The following table summarizes the ionisation energy, electron affinity and minimum direct gap calculated for 8 films with (11-20) faces that contain antimony, where every calculation used HSE06@PBE in GPAW 26.7.0. Structural relaxation preceded these calculations and was done with LDA.

| crystal | crystal structure | film | ionisation energy (eV) | electron affinity (eV) | minimum direct gap (eV) |
|---|---|---|---|---|---|
| Al2Ga2In2SbAs5(11-20) | – | 8 Å, Sb at the surface | 5.31 | 3.739 | 2.02 |
| BaCa2Sb2(11-20) | P-3m1 | 5.1 Å | 3.95 | 2.131 | 1.94 |
| AlGa2Sb3(11-20) | P3m1 | 8.6 Å | 4.93 | 3.799 | 1.61 |
| GaBSbAs(11-20) | R3m | 7.6 Å | 5.10 | 3.954 | 1.58 |
| GaAlSb2(11-20) | R3m | 8.6 Å | 4.94 | 3.793 | 1.57 |
| LiZnSb(11-20) | P6_3mc | 8.7 Å | 4.22 | 3.109 | 1.38 |
| InAlSb2(11-20) | R3m | 11.1 Å | 4.95 | 3.918 | 1.31 |
| Li3Sb(11-20) | P6_3/mmc | 9.1 Å | 4.31 | 3.096 | 1.22 |

The electron affinity is largest for GaBSbAs(11-20) (3.954 eV) and smallest for BaCa2Sb2(11-20) (2.131 eV). The electron affinity and the ionisation energy tend to increase together, so that crystals whose electron affinity is larger mostly show a higher ionisation energy. This trend does not hold for every pair, however. Of AlGa2Sb3(11-20) and Al2Ga2In2SbAs5(11-20), AlGa2Sb3(11-20) has the larger electron affinity (3.799 eV against 3.739 eV), yet its ionisation energy (4.93 eV) is lower than that of Al2Ga2In2SbAs5(11-20) (5.31 eV). A mean electron affinity of 3.821 eV is found for the 4 crystals that contain gallium, against 3.063 eV for the remaining crystals.